Calculated with SCAN in VASP, the degree of spin polarisation near the Fermi level and density of states near the Fermi level of 18 crystals that contain silicon are collected in the table below. The geometries used here were relaxed with PBEsol in an earlier step.

| crystal | degree of spin polarisation (%) | DOS within 0.2 eV of the Fermi level (states/eV per atom) |
|---|---|---|
| MnCo2Si (Heusler) | 99.7 | 0.3 |
| MnRu2Si (Heusler) | 93.7 | 0.5 |
| La2MnSiO6 (P4/mmm) | 58.8 | 0.3 |
| La2FeSiO6 (P4/mmm) | 54.6 | 0.2 |
| CeRu2Si2 (I4/mmm) | 37.9 | 0.8 |
| CoRu3Si2Ge2 (Pm) | 34.2 | 0.6 |
| Hf2VRu3Si3 (Amm2) | 26.6 | 0.5 |
| MnNi2Si (Heusler) | 23.9 | 0.5 |
| Zr2VRu3Si3 (Amm2) | 22.7 | 0.5 |
| Ta2VRu3Si3 (Amm2) | 21.2 | 0.5 |
| TiMnSi2Pb2 (C2/m) | 20.2 | 0.5 |
| Sc2MnSiN4 (P-6m2) | 19.4 | 0.1 |
| LiRu3Si2 (P6/mmm) | 14.1 | 0.7 |
| Ti3Co3SiGe2 (P-62m) | 13.3 | 0.6 |
| CrCdSi (C2) | 5.9 | 0.5 |
| Co2SiGe (P2_1/m) | 3.2 | 0.3 |
| Co2SiGe (Pmn2_1) | 2.3 | 0.2 |
| CrSiPb (C2) | 1.2 | 0.6 |

At 99.7 %, the degree of spin polarisation near the Fermi level of MnCo2Si is the highest in the set, and at 1.2 %, that of CrSiPb is the lowest. The density of states near the Fermi level and the degree of spin polarisation near the Fermi level vary here without an evident connection. Averaged over the 6 crystals that contain manganese, the degree of spin polarisation near the Fermi level is 52.6 %, against 19.8 % for the rest.